Table of mean nearest-neighbour distance and formation energy for crystals that contain arsenic

The table below holds mean nearest-neighbour distance and formation energy for 10 crystals that contain arsenic. All values were calculated with LDA using SIESTA 5.4.2.

```
crystal      structure  mean nearest-neighbour distance (Å)  formation energy (eV/atom)
GaIn2As2P         P3m1                               2.4861                     -0.2450
CdSn2As2          R-3m                               2.7771                     -0.0713
ScTaGa2As2        F222                               2.6521                     -0.4644
GaIn5As2N4          Cm                               2.1579                     -0.2529
Ga7As3N4           R3m                               2.0532                     -0.3375
AlGaIn3As5         R3m                               2.5150                     -0.2804
In3SbAsP          P3m1                               2.6111                     -0.1406
ZnSiAsP     I2_12_12_1                               2.3074                     -0.1897
Mg2HgAsP          P3m1                               2.6557                     -0.4194
In6AsN5           P31m                               2.1858                     -0.2404
```

Checked formation energy against mean nearest-neighbour distance: no clear connection in these data. CdSn2As2 has the highest formation energy in the table, -0.0713 eV/atom. ScTaGa2As2 has the lowest, -0.4644 eV/atom.